**Bulk modulus and refractive index of crystals that contain sodium**

Below are calculated values of bulk modulus and refractive index for 8 crystals that contain sodium. The calculations used LDA in VASP.

| crystal | structure | bulk modulus (GPa) | long-wavelength refractive index |
|---|---|---|---|
| NaTaO2 | P6_3/mmc | 179 | 2.708 |
| NaTi2BiO6 | P4mm | 118 | 2.476 |
| NaLi3O2 | Pn-3m | 79 | 1.708 |
| NaBiF4 | R-3m | 59 | 1.685 |
| NaLi2As | Heusler | 40 | 2.785 |
| Na2Se | antifluorite | 29 | 2.003 |
| Na5Li3Te4 | P-43m | 25 | 2.147 |
| KNaTe | P4/nmm | 21 | 2.115 |

These data show no clear trend of refractive index with bulk modulus.